## Computed values of density and minimum direct gap for crystals of two elements

Listed below are 13 crystals of two elements with their density and minimum direct gap. The values were calculated in VASP 6.6.1 at the LDA+SOC level.

```
crystal,structure,density (g/cm³),minimum direct gap (eV)
Li2Te,antifluorite,3.63,3.00
CaSe,rock salt,4.05,2.59
MgSe,rock salt,4.36,2.48
SnTe,R3m,6.70,0.23
SiSn,P6_3mc,4.57,0.23
SiC,P6_3mc,3.26,3.08
MgTe,NiAs type,5.02,1.78
InP,zinc blende,4.88,0.56
AlP,zinc blende,2.39,3.18
Li2Se,antifluorite,3.04,3.38
PbSe,rock salt,8.63,0.33
ZnTe,zinc blende,5.90,1.00
BP,zinc blende,3.05,3.38
```

In most cases, a larger minimum direct gap went with a lower density. One counterexample was ZnTe, whose minimum direct gap of 1.00 eV was larger than that of SiSn, at 0.23 eV. Its density, 5.90 g/cm³, was nevertheless higher than the 4.57 g/cm³ found for SiSn. The highest density in the table, 8.63 g/cm³, was found for PbSe. The lowest, 2.39 g/cm³, was found for AlP.